Table of band gap and effective electron mass for crystals that contain bromine

This table gives the band gap and effective electron mass of 7 crystals that contain bromine. The values are results of calculations with r2SCAN in Quantum ESPRESSO. The column for mean atomic mass is taken from the formula alone, not from the calculations.

| crystal | structure | mean atomic mass (u) | band gap (eV) | electron mass (mₑ) |
|---|---|---|---|---|
| NaBr | rock salt | 51 | 4.914 | 0.323 |
| KBr | rock salt | 60 | 4.948 | 0.382 |
| CsBr | CsCl type | 106 | 5.036 | 0.315 |
| LiBr | rock salt | 43 | 5.799 | 0.351 |
| CaBr2 | rutile | 67 | 5.032 | 0.782 |
| RbBr | rock salt | 83 | 4.758 | 0.379 |
| Li2IBr | P4/mmm | 55 | 5.194 | 0.345 |

Here the effective electron mass does not follow the band gap in any clear way. In the series LiBr 0.351 mₑ, NaBr 0.323 mₑ, KBr 0.382 mₑ, RbBr 0.379 mₑ, one element is replaced by the next one down its group. The effective electron mass neither rises nor falls all the way.